### Elastic constant C33, mean nearest-neighbour distance, elastic constant C44 and elastic constant C12 computed for a set of crystals of space group P-6m2

For this entry we calculated the elastic constant C33, mean nearest-neighbour distance, elastic constant C44 and elastic constant C12 of 8 crystals of space group P-6m2, using PET-OMat-S as implemented in UPET 0.3.1.

| crystal | C33 (GPa) | mean nearest-neighbour distance (Å) | C44 (GPa) | C12 (GPa) |
|---|---|---|---|---|
| AgSn3 | 72.2 | 3.10 | 11 | 48.08 |
| NaSmNi4Si2 | 84.1 | 2.47 | 16 | 76.77 |
| Sc2GaBi3 | 89.9 | 3.00 | 25 | 49.22 |
| Zr7V | 161.7 | 3.05 | 28 | 91.48 |
| ScTaMn4 | 236.7 | 2.52 | 45 | 155.49 |
| FePd9 | 256.5 | 2.72 | 32 | 140.64 |
| CrMoB4 | 624.6 | 1.90 | 217 | 134.41 |
| V5W2N7 | 790.1 | 2.10 | 189 | 180.51 |

On the whole, the elastic constant C44 goes down as the mean nearest-neighbour distance goes up. Expect some exceptions. Take Zr7V (mean nearest-neighbour distance 3.05 Å, elastic constant C44 28 GPa) and NaSmNi4Si2 (mean nearest-neighbour distance 2.47 Å, elastic constant C44 16 GPa). The first has the larger mean nearest-neighbour distance, but its elastic constant C44 is higher, which goes against the trend.